**On the surface energy and mean nearest-neighbour distance of films with (11-20) faces**

Below are the surface energy and mean nearest-neighbour distance of 9 films with (11-20) faces. All values were calculated with MACE-MPA-0 in MACE.

```
crystal,crystal structure,film,surface energy (J/m²),mean nearest-neighbour distance (Å)
VB2(11-20),P6/mmm,9.0 Å,3.4,1.890
MoB2(11-20),R-3m,6.0 Å,2.9,1.896
TiV2C2(11-20),R-3m,10.3 Å,2.9,2.014
LaLuCO(11-20),R3m,3.6 Å,0.9,2.198
Ca2BrN(11-20),R-3m,7.3 Å,0.8,2.478
Al2AsP(11-20),P3m1,15.7 Å,0.6,2.382
Ba2PCl(11-20),R-3m,9.2 Å,0.6,3.104
ZnS(11-20),wurtzite,3.8 Å,0.3,2.280
Be3CdTe2S2(11-20),R3m,7.8 Å,0.2,2.256
```

Where the mean nearest-neighbour distance was larger, the surface energy was usually lower. This did not hold for Ca2BrN(11-20) and Be3CdTe2S2(11-20). Ca2BrN(11-20) had a larger mean nearest-neighbour distance (2.478 Å, against 2.256 Å for Be3CdTe2S2(11-20)), and yet its surface energy was higher: 0.8 J/m² against 0.2 J/m². Ba2PCl(11-20) had the largest mean nearest-neighbour distance, 3.104 Å, and VB2(11-20) the smallest, 1.890 Å.